The elastic constant C33 and volume per atom of 14 crystals of space group R3m were calculated with PBEsol in SIESTA, and the results are collected in the following table. No calculation is needed for the mean atomic mass, which follows from the composition given by the formula.

```
crystal	mean atomic mass (u)	C33 (GPa)	volume per atom (Å³)
LiHO	7.98	101.77	7.51
TiSiC2	24.99	364.61	11.74
KNaNb2O6	34.39	241.53	12.60
ScInO3	41.55	257.35	12.88
CoPdSeO	65.08	392.64	13.79
Al2PN	24.74	250.68	15.15
Si3Ge	39.22	177.46	20.92
Si3Sn	50.74	153.97	23.60
ScCdPS	55.10	98.13	24.79
AlSbP2	52.67	43.41	25.53
Al2SbAs	62.66	121.92	26.25
TlSbPBr	109.25	44.93	27.99
AlIn3Bi2P2	106.42	86.53	30.16
InAlSb2	96.33	91.12	32.24
```

Volume per atom and elastic constant C33 are negatively correlated in this set: crystals whose volume per atom is larger mostly have a lower elastic constant C33. Al2PN and LiHO run counter to this tendency. With 15.15 Å³, Al2PN has a larger volume per atom than LiHO with 7.51 Å³, but a higher elastic constant C33: 250.68 GPa compared with 101.77 GPa. The tendency is also not followed by InAlSb2 relative to AlSbP2. The volume per atom is larger for InAlSb2 (32.24 Å³) than for AlSbP2 (25.53 Å³), whereas the elastic constant C33 is higher for InAlSb2 (91.12 GPa) than for AlSbP2 (43.41 GPa). Among the entries, 4 crystals contain antimony. Their mean elastic constant C33 is 75.34 GPa, against 212.47 GPa for the rest of the table. With 392.64 GPa, CoPdSeO has the highest elastic constant C33 of all entries, whereas the elastic constant C33 of AlSbP2, 43.41 GPa, is the lowest.